This entry collects outward shift of the neighbours and maximum shift of a host atom for 21 point defects in crystals that contain lithium. None of the values is measured: I calculated all of them in UPET with PET-OMat-S.

| crystal | crystal structure | defect | mean outward shift of neighbours (Å) | max. shift of a host atom (Å) |
|---|---|---|---|---|
| LiMg14Zr | Amm2 | Mg vacancy (site 2 of 7), cell of 31 atoms | -0.013 | 0.0 |
| LiAg | P3m1 | Ag vacancy (site 1 of 2), cell of 35 atoms | -0.033 | 0.1 |
| LiCo2 | P6_3/mmc | Co vacancy (site 1 of 2), cell of 35 atoms | -0.070 | 0.1 |
| LiTiO2 | I4_1/amd | Li vacancy, cell of 31 atoms | 0.054 | 0.1 |
| NaLiNb2O6 | R3 | Na vacancy, cell of 39 atoms | 0.062 | 0.1 |
| NaLiTa2O4 | P-3m1 | Na-on-Ta antisite, −0.8% biaxial strain in the (0001) plane, cell of 32 atoms | 0.057 | 0.1 |
| Li12WMoN8 | P-4m2 | N vacancy (next to 6 Li and 1 Mo), cell of 43 atoms | 0.107 | 0.2 |
| NaLiAu2Ge2 | Imm2 | Au vacancy, cell of 23 atoms | 0.032 | 0.2 |
| Li | bcc | Li vacancy, cell of 53 atoms | -0.208 | 0.2 |
| LiLa2FeO6 | R-3 | Fe-on-Li antisite, cell of 40 atoms | -0.116 | 0.2 |
| LiAl10CuO16 | P2/m | Al vacancy (site 2 of 5), cell of 27 atoms | 0.191 | 0.2 |
| Li3Zn2SbO6 | C2/m | Li-on-Zn antisite, cell of 36 atoms | 0.025 | 0.2 |
| LiMgVO4 | Cmcm | Mg-on-V antisite, cell of 28 atoms | 0.196 | 0.3 |
| Li3NbTe2S2 | Cmm2 | S-on-Te antisite, cell of 32 atoms | -0.294 | 0.4 |
| BaLi2GeS4 | I-42m | S vacancy, cell of 31 atoms | 0.048 | 0.4 |
| CsLiBr2 | P4/nmm | Li vacancy, cell of 31 atoms | 0.243 | 0.4 |
| Li6WSiS8 | P-42m | S vacancy (4-fold site), cell of 31 atoms | 0.493 | 0.6 |
| NaLiCl2 | P4/mmm | Cl vacancy (next to 4 Li and 2 Na), cell of 31 atoms | 0.196 | 0.7 |
| LiScSn | half-Heusler | Sc vacancy, cell of 23 atoms | -0.828 | 0.8 |
| KLi2PS4 | I-42m | Li-on-P antisite, cell of 32 atoms | -0.083 | 0.9 |
| Li3BN2 | I4_1/amd | Li vacancy (8-fold site), cell of 23 atoms | 0.017 | 1.2 |

The outward shift of the neighbours does not follow the maximum shift of a host atom in any clear way here.